### Crystals of space group F-43m that contain fluorine: formation energy, longitudinal speed of sound, lattice parameter a and bulk modulus

This brief covers 6 crystals of space group F-43m that contain fluorine. Their formation energy, longitudinal speed of sound, lattice parameter a and bulk modulus, as listed in the table, were calculated with PET-MAD-S 1.6 in UPET.

| crystal | formation energy (eV/atom) | longitudinal speed of sound (km/s) | a (Å) | bulk modulus (GPa) |
|---|---|---|---|---|
| CsNaGeF6 | -2.94 | 3.44 | 8.481 | 29.3 |
| TlAgGeF6 | -2.25 | 3.40 | 8.463 | 49.3 |
| RbKAlAgF6 | -3.08 | 4.45 | 8.419 | 56.7 |
| NaTlGeF6 | -2.70 | 3.42 | 8.269 | 35.1 |
| CsKPdF6 | -2.34 | 2.63 | 8.670 | 19.9 |
| KAgSnF6 | -2.49 | 3.85 | 8.730 | 43.7 |

- The highest longitudinal speed of sound in the table belongs to RbKAlAgF6 (4.45 km/s). The lowest belongs to CsKPdF6 (2.63 km/s).
- Crystals with a higher longitudinal speed of sound tend to have a lower formation energy.
- The tendency does not hold for TlAgGeF6 and CsKPdF6. Although TlAgGeF6 has a higher longitudinal speed of sound (3.40 km/s, against 2.63 km/s for CsKPdF6), its formation energy of -2.25 eV/atom is higher than the -2.34 eV/atom of CsKPdF6.
- A close agreement in longitudinal speed of sound between CsNaGeF6 (3.44 km/s) and TlAgGeF6 (3.40 km/s) is not reflected in their formation energy, which is -2.94 eV/atom for CsNaGeF6 and -2.25 eV/atom for TlAgGeF6.
- Separating the table into the 3 crystals that contain silver and the rest gives mean values of longitudinal speed of sound of 3.90 km/s and 3.16 km/s, respectively.

The calculations say nothing about whether each of these crystals can be produced. A number of them exist on paper only.